Table of band gap, surface energy, work function and mean nearest-neighbour distance for films that contain lithium

Each row is one of 6 films that contain lithium. The columns give the band gap, surface energy, work function and mean nearest-neighbour distance. These are calculated values, obtained with LDA in VASP 6.6.1.

\begin{tabular}{lrrrrrr}
\hline
crystal & crystal structure & film & band gap (eV) & surface energy (J/m²) & work function (eV) & mean nearest-neighbour distance (Å) \\
\hline
Li2AgSn(110) & Heusler & 8.9 Å & 0.00 & 0.689 & 3.78 & 2.785 \\
LiMg2Sn(010) & Cm & 8.1 Å & 0.00 & 0.596 & 3.76 & 2.869 \\
LiInO(110) & P4/mmm & 4.1 Å & 0.00 & 0.675 & 4.06 & 2.098 \\
Li2TaSbN4(010) & C2/m & 7.7 Å & 0.00 & 2.189 & 5.21 & 2.030 \\
LiAg3(100) & I4/mmm & 5.9 Å & 0.00 & 1.145 & 4.33 & 2.731 \\
LiAuSn2(10-10) & P-3m1 & 7.4 Å & 0.00 & 0.719 & 3.78 & 2.667 \\
\hline
\end{tabular}

The mean nearest-neighbour distance is largest for LiMg2Sn(010) and smallest for Li2TaSbN4(010). The values are 2.869 Å and 2.030 Å. The table shows a trend. Where the work function is larger, the mean nearest-neighbour distance is mostly smaller. One exception is LiAg3(100). It has a larger work function than LiInO(110) (4.33 eV against 4.06 eV), but its mean nearest-neighbour distance is larger (2.731 Å against 2.098 Å).